Survey of lattice parameter c and minimum optical phonon frequency across crystals of space group P-42m that contain phosphorus

Below are 10 crystals of space group P-42m that contain phosphorus. For each, the lattice parameter c and minimum optical phonon frequency were calculated with PBE, using VASP.

\begin{tabular}{lrr}
\hline
crystal & c (Å) & min. optical phonon at Γ (cm⁻¹) \\
\hline
In4SbAs2P & 6.229 & 48 \\
In4SbAsP2 & 6.203 & 49 \\
Ga4Sb2AsP & 5.936 & 61 \\
Al4Sb2AsP & 5.934 & 74 \\
Al4SbAs2P & 5.796 & 85 \\
Ga4SbAsP2 & 5.755 & 71 \\
Al4SbAsP2 & 5.747 & 87 \\
Al2GaInP4 & 5.600 & 80 \\
B4Sb2AsP & 5.010 & 135 \\
B4SbAs2P & 4.856 & 159 \\
\hline
\end{tabular}

Of all entries, B4SbAs2P has the highest minimum optical phonon frequency (159 cm⁻¹). At the other end stands In4SbAs2P, with 48 cm⁻¹. An inverse trend is visible. Crystals with a higher minimum optical phonon frequency mostly show a smaller lattice parameter c.

Compare Al4Sb2AsP and Ga4SbAsP2. The minimum optical phonon frequency of Al4Sb2AsP is higher, at 74 cm⁻¹ against 71 cm⁻¹. Yet its lattice parameter c is larger: 5.934 Å against 5.755 Å. Going down the group in the series B4Sb2AsP 135 cm⁻¹, Al4Sb2AsP 74 cm⁻¹, Ga4Sb2AsP 61 cm⁻¹, the minimum optical phonon frequency falls steadily.